Calculated volume per atom, density of states near the Fermi level and maximum atomic spin moment in crystals that contain vanadium

Calculations with PBE+D3(BJ) in the unnamed plane-wave code gave volume per atom, density of states near the Fermi level and maximum atomic spin moment for 8 crystals that contain vanadium. The table collects the results.

<table>
<tr><th>crystal</th><th>structure</th><th>volume per atom (Å³)</th><th>DOS within 0.2 eV of the Fermi level (states/eV per atom)</th><th>max. spin moment of an atom (μB)</th></tr>
<tr><td>ScVI6</td><td>P-31m</td><td>35.60</td><td>0.767</td><td>1.874</td></tr>
<tr><td>ScVCl6</td><td>P-31m</td><td>25.13</td><td>0.735</td><td>1.627</td></tr>
<tr><td>VSnSe4</td><td>P3m1</td><td>22.61</td><td>0.419</td><td>1.236</td></tr>
<tr><td>NbVSnS6</td><td>Cm</td><td>19.24</td><td>0.423</td><td>0.732</td></tr>
<tr><td>HfVS4</td><td>C2/m</td><td>19.02</td><td>0.473</td><td>0.929</td></tr>
<tr><td>TiVSnS6</td><td>Cm</td><td>18.96</td><td>0.399</td><td>0.649</td></tr>
<tr><td>VCoSe2S2</td><td>P-6m2</td><td>17.34</td><td>0.558</td><td>0.718</td></tr>
<tr><td>ScVF6</td><td>P-31m</td><td>14.88</td><td>0.819</td><td>1.485</td></tr>
</table>

The maximum atomic spin moment and the density of states near the Fermi level tend to rise together in this table. The tendency fails for VSnSe4 and VCoSe2S2. The maximum atomic spin moment is 1.236 μB for VSnSe4 and 0.718 μB for VCoSe2S2. The density of states near the Fermi level is 0.419 states/eV per atom for VSnSe4 and 0.558 states/eV per atom for VCoSe2S2, so that of VSnSe4 is lower. Of the crystals in the table, ScVI6 has the largest maximum atomic spin moment, at 1.874 μB. The smallest maximum atomic spin moment belongs to TiVSnS6, at 0.649 μB.